For 10 crystals of space group P-43m that contain arsenic, the table gives the lattice parameter a and density. These are calculated values, obtained with SevenNet-l3i5 in SevenNet. Unlike the other columns, the mean atomic mass needs no calculation of this kind, since the formula alone fixes it.

| crystal | a (Å) | mean atomic mass (u) | density (g/cm³) |
|---|---|---|---|
| Ga4As3N | 5.4205 | 65 | 5.40 |
| Ga4SbAs3 | 5.8649 | 78 | 5.15 |
| Al3InAs4 | 5.8533 | 62 | 4.10 |
| Al3BAs4 | 5.5136 | 49 | 3.88 |
| In4As3P | 6.1338 | 89 | 5.14 |
| GaAl3As4 | 5.7455 | 56 | 3.94 |
| In4AsP3 | 6.0156 | 78 | 4.78 |
| Al4As3N | 5.3811 | 43 | 3.69 |
| In4AsN3 | 5.3110 | 72 | 6.39 |
| In4As3N | 5.8533 | 87 | 5.78 |

On the whole, the mean atomic mass is higher where the lattice parameter a is larger, although this is a tendency and not a strict rule. Al3BAs4 and In4AsN3 go against the tendency. Although the lattice parameter a of Al3BAs4 is larger (5.5136 Å versus 5.3110 Å), its mean atomic mass is lower than that of In4AsN3 (49 u versus 72 u). Along Al4As3N 5.3811 Å, Ga4As3N 5.4205 Å, In4As3N 5.8533 Å, where a single element moves down its group, the lattice parameter a increases steadily.